In this section we turn to 7 crystals that contain sulfur, whose band gaps were calculated with SCAN using VASP and are set out in the table below. The crystal structures used here had been relaxed beforehand with LDA. The column of mean atomic masses is derived from the formulae and does not depend on the calculations. Whether all of these crystals can be made is not something these calculations can tell, and several of them are known only on paper.

| crystal | mean atomic mass (u) | band gap (eV) |
|---|---|---|
| LiFeS2 (P-3m1) | 32 | 0.511 |
| ZnS (P6_3mc) | 49 | 2.924 |
| Zn2GeSe2S2 (Fmm2) | 61 | 2.135 |
| CdS (rock salt) | 72 | 0.626 |
| CdFeSb2S2 (Pm) | 79 | 0.000 |
| CdCoSb2S2 (Pm) | 80 | 0.000 |
| Hg4SeS3 (P3m1) | 122 | 0.000 |

The band gap broadly moves against the mean atomic mass, so that crystals whose mean atomic mass is higher tend to have a band gap that is smaller. Compare Zn2GeSe2S2 and LiFeS2. Although the mean atomic mass of Zn2GeSe2S2 is higher (61 u against 32 u), its band gap (2.135 eV) is larger than the 0.511 eV of LiFeS2. Among the 3 crystals that contain cadmium, the band gap is 0.209 eV on average, while the remaining crystals give a mean of 1.392 eV.